**Minimum direct gap, density and volume per atom calculated for crystals of two elements**

Calculations with optB88-vdW, run in CP2K 2026.2, gave the minimum direct gap, density and volume per atom of 15 crystals of two elements, which are listed in the table. The mean atomic mass was taken from the chemical formula and was not calculated.

```json
[
  {"crystal": "SnTe (rock salt)", "mean atomic mass (u)": 123, "minimum direct gap (eV)": 0.2, "density (g/cm³)": 5.96, "volume per atom (Å³)": 34.3},
  {"crystal": "PtI2 (P2_1/c)", "mean atomic mass (u)": 150, "minimum direct gap (eV)": 0.9, "density (g/cm³)": 7.43, "volume per atom (Å³)": 33.4},
  {"crystal": "InS (R3m)", "mean atomic mass (u)": 73, "minimum direct gap (eV)": 0.5, "density (g/cm³)": 4.49, "volume per atom (Å³)": 27.1},
  {"crystal": "ZrCl4 (C2/c)", "mean atomic mass (u)": 47, "minimum direct gap (eV)": 3.3, "density (g/cm³)": 2.89, "volume per atom (Å³)": 26.8},
  {"crystal": "Sb2S3 (R-3m)", "mean atomic mass (u)": 68, "minimum direct gap (eV)": 0.2, "density (g/cm³)": 4.48, "volume per atom (Å³)": 25.2},
  {"crystal": "SiSe2 (CdI2 type)", "mean atomic mass (u)": 62, "minimum direct gap (eV)": 1.1, "density (g/cm³)": 4.59, "volume per atom (Å³)": 22.4},
  {"crystal": "Si5Ge3 (Cmm2)", "mean atomic mass (u)": 45, "minimum direct gap (eV)": 0.6, "density (g/cm³)": 3.44, "volume per atom (Å³)": 21.6},
  {"crystal": "WS2 (R3m)", "mean atomic mass (u)": 83, "minimum direct gap (eV)": 1.8, "density (g/cm³)": 7.47, "volume per atom (Å³)": 18.4},
  {"crystal": "WO3 (Cmcm)", "mean atomic mass (u)": 58, "minimum direct gap (eV)": 1.7, "density (g/cm³)": 6.03, "volume per atom (Å³)": 16.0},
  {"crystal": "Lu2O3 (R3m)", "mean atomic mass (u)": 80, "minimum direct gap (eV)": 2.7, "density (g/cm³)": 9.22, "volume per atom (Å³)": 14.3},
  {"crystal": "NaF (rock salt)", "mean atomic mass (u)": 21, "minimum direct gap (eV)": 6.4, "density (g/cm³)": 2.80, "volume per atom (Å³)": 12.5},
  {"crystal": "SnO2 (Pbcn)", "mean atomic mass (u)": 50, "minimum direct gap (eV)": 0.8, "density (g/cm³)": 6.70, "volume per atom (Å³)": 12.4},
  {"crystal": "ZrF4 (Ccce)", "mean atomic mass (u)": 33, "minimum direct gap (eV)": 5.4, "density (g/cm³)": 4.59, "volume per atom (Å³)": 12.1},
  {"crystal": "GeO2 (rutile)", "mean atomic mass (u)": 35, "minimum direct gap (eV)": 1.1, "density (g/cm³)": 5.92, "volume per atom (Å³)": 9.8},
  {"crystal": "Li2O (antifluorite)", "mean atomic mass (u)": 10, "minimum direct gap (eV)": 5.4, "density (g/cm³)": 2.01, "volume per atom (Å³)": 8.2}
]
```

The highest density in the table was found for Lu2O3 (9.22 g/cm³), the lowest density for Li2O (2.01 g/cm³). Crystals with a higher mean atomic mass mostly had a higher density as well. InS did not follow this tendency. Its mean atomic mass was higher than that of SnO2 (73 u against 50 u), yet its density was lower, at 4.49 g/cm³ against 6.70 g/cm³. The volume per atom explained the result: 27.1 Å³ for InS against 12.4 Å³ for SnO2. This difference more than made up for the heavier atoms of InS, so InS was the less dense crystal.